# Calculated maximum zone-centre phonon frequency without LO shift and electronic permittivity for crystals of space group C2/m

We calculated maximum zone-centre phonon frequency without LO shift and electronic permittivity for 17 crystals of space group C2/m. The method was PBE and the program was VASP 6.6.1. The results are collected in the table below. The mean atomic mass follows from the formula alone. No calculation of the crystal is needed for it.

```
crystal     max. phonon at Γ, no LO shift (cm⁻¹)  mean atomic mass (u)  electronic relative permittivity
Li2CO3                                      1447                  12.3                             2.581
Na2CO3                                      1405                  17.7                             2.325
CsLuS2O8                                    1210                  41.7                             2.360
BaSnP2O8                                    1129                  37.2                             2.929
Nb2O5                                        933                  38.0                             4.211
TiSi3O8                                      862                  21.7                             4.587
HfSi3O8                                      860                  32.6                             3.971
ZrSi3O8                                      849                  25.3                             4.141
Si3SnO8                                      847                  27.6                             3.776
Al2O3                                        806                  20.4                             3.166
Ti3SiO8                                      794                  25.0                             6.934
Ga2O3                                        706                  37.5                             4.184
Al3InN4                                      698                  31.5                             6.183
Sc3AlIn2N6                                   630                  39.6                             8.647
Sc5InN6                                      605                  35.3                             9.973
Sc3InN4                                      596                  38.2                             9.675
MgZnO2                                       519                  30.4                             4.193
```

Most crystals with a higher maximum zone-centre phonon frequency without LO shift have a lower electronic permittivity. This is a tendency, not a strict rule. The tendency does not hold everywhere. Take Nb2O5 and Al2O3. The maximum zone-centre phonon frequency without LO shift of Nb2O5 is 933 cm⁻¹ and that of Al2O3 is 806 cm⁻¹, so Nb2O5 has the higher maximum zone-centre phonon frequency without LO shift. Even so, the electronic permittivity of Nb2O5 is higher than that of Al2O3, 4.211 compared with 3.166. Of all the crystals here, Sc5InN6 has the highest electronic permittivity, with 9.973. The lowest electronic permittivity is found for Na2CO3, with 2.325. In TiSi3O8 4.587, ZrSi3O8 4.141, HfSi3O8 3.971, a single element is swapped for the next member of its group. With each swap the electronic permittivity goes down. Al2O3 and Ti3SiO8 have nearly the same maximum zone-centre phonon frequency without LO shift, 806 cm⁻¹ and 794 cm⁻¹. Their values of electronic permittivity, however, differ clearly: 3.166 against 6.934.

Not every crystal in this list is known to be makeable. Calculations like these do not settle that question, and some of the crystals exist only on paper.